Calculated values of electron affinity, ionisation energy, surface energy and band gap are given for 8 films with (100) faces. All calculations were carried out in VASP 6.6.1 at the r2SCAN level.

```
crystal,crystal structure,film,electron affinity (eV),ionisation energy (eV),surface energy (J/m²),band gap (eV)
NaAlGe(100),P4/nmm,8.3 Å,3.117,3.32,0.7,0.20
GaAlAs2(100),Pmn2_1,6.1 Å,4.853,5.48,0.8,0.62
CsAg3S2(100),C2/m,7.3 Å,2.943,4.20,0.5,1.26
In5Sb2P3(100),Imm2,8.6 Å,3.800,5.16,0.5,1.36
NbSi2BiO8(100),I-4m2,3.4 Å,5.269,6.75,0.8,1.48
Hf2N2O(100),C2/m,11.1 Å,2.663,4.90,1.8,2.24
ZrO2(100),C2/m,19.0 Å,2.479,7.31,1.0,4.83
BaClF(100),P4/nmm,4.4 Å,1.184,7.50,0.4,6.32
```

Crystals with a larger band gap tend to have a higher ionisation energy as well. Against this tendency, the ionisation energy of Hf2N2O(100) (4.90 eV) is lower than that of GaAlAs2(100) (5.48 eV), even though the band gap of Hf2N2O(100) (2.24 eV) is larger than that of GaAlAs2(100) (0.62 eV). Of all entries, BaClF(100) has the largest band gap, at 6.32 eV, and NaAlGe(100) the smallest, at 0.20 eV.